# Calculated surface energy, mean nearest-neighbour distance and ionisation energy for films with (100) faces

Below are the surface energy, mean nearest-neighbour distance and ionisation energy for 11 films with (100) faces. All values come from HSE06 calculations that I ran in the unnamed code.

```
crystal,crystal structure,film,surface energy (J/m²),mean nearest-neighbour distance (Å),ionisation energy (eV)
LaBiTeO2(100),I4mm,4.0 Å,0.5,2.335,4.8
AgSbS(100),Pnma,18.5 Å,0.2,2.456,5.1
Zn2GeSnAs4(100),I-4,8.6 Å,0.9,2.449,5.3
SrCu2SiS4(100),I-42m,6.1 Å,0.3,2.293,5.7
BeAg2SnS4(100),I-4,8.4 Å,0.7,2.209,5.8
InAg2BS4(100),I-4,5.5 Å,0.4,2.121,5.9
ZnAlNO(100),Pca2_1,5.5 Å,1.3,1.783,6.0
ZnHgSe2(100),Pna2_1,10.7 Å,0.2,2.470,6.0
Zn3Hg2Se5(100),Imm2,8.2 Å,0.2,2.458,6.1
SrAlGaSe4(100),P4/nbm,15.3 Å,0.2,2.517,6.7
AlAgHg2S4(100),I-42m,14.4 Å,0.3,2.338,7.0
```

Crystals with a higher surface energy tend to have a smaller mean nearest-neighbour distance, though not in every case. I find that Zn2GeSnAs4(100) and SrCu2SiS4(100) break the tendency. Zn2GeSnAs4(100) has the higher surface energy (0.9 J/m² to 0.3 J/m²), while its mean nearest-neighbour distance, 2.449 Å, is larger than that of SrCu2SiS4(100), 2.293 Å. Taking only the 3 crystals that contain selenium, I get a mean surface energy of 0.2 J/m², compared with 0.6 J/m² for all other entries.